### Crystals that contain germanium: densities of states near the Fermi level

Using GPAW 26.7.0 and the r2SCAN method, we computed the densities of states near the Fermi level for 11 crystals that contain germanium, and the table gathers them in one place. Before these calculations, each structure was relaxed with another method, LDA. One column is different in kind: the mean atomic mass is simply worked out from the formula of each crystal.

| crystal | DOS within 0.2 eV of the Fermi level (states/eV per atom) | mean atomic mass (u) |
|---|---|---|
| Si4GeC (Imm2) | 0.024 | 33 |
| BeGeAs2 (R3m) | 0.025 | 58 |
| SiGe7 (R3) | 0.112 | 67 |
| PtIrGe2 (Pmn2_1) | 0.131 | 133 |
| GeSn2C (R3m) | 0.161 | 81 |
| Ge7C (R3) | 0.168 | 65 |
| Ge7Sn (R3) | 0.188 | 78 |
| HfGe2 (Cmcm) | 0.245 | 108 |
| Ni4SiGe3 (Pm) | 0.266 | 60 |
| GeSn4C (Imm2) | 0.290 | 93 |
| TiSiGe (C2/c) | 0.329 | 50 |

Among these crystals, no consistent link between the density of states near the Fermi level and the mean atomic mass stands out. Of all the crystals in the table, TiSiGe has the highest density of states near the Fermi level, at 0.329 states/eV per atom, and Si4GeC has the lowest, at 0.024 states/eV per atom.